Using VASP 6.6.1 with r2SCAN, we computed the effective electron masses of 9 crystals of four elements. The table summarizes the results. All crystal structures used here come from an earlier relaxation with PBEsol. Unlike the other columns, the mean atomic mass follows directly from the formula.

| crystal | electron mass (mₑ) | mean atomic mass (u) |
|---|---|---|
| Si6GeSnO16 (C2) | 0.85 | 25.7 |
| Sc3GaIn2N6 (P2/m) | 0.53 | 43.2 |
| LiAlSn2O6 (R3) | 0.33 | 36.7 |
| Mg2Zn2SeS3 (P3m1) | 0.22 | 44.3 |
| LaSc2BiO6 (P-3m1) | 0.53 | 53.4 |
| YSc2In3N6 (Cm) | 0.18 | 50.6 |
| CaZr2PbO6 (P4/mmm) | 0.65 | 52.6 |
| Sc2In3B3N8 (Pm) | 0.27 | 36.2 |
| ZrHf2SnO8 (Pm) | 0.57 | 57.9 |

Comparing mean atomic mass with effective electron mass across the table reveals no clear pattern. The largest effective electron mass in the table belongs to Si6GeSnO16 (0.85 mₑ), the smallest to YSc2In3N6 (0.18 mₑ).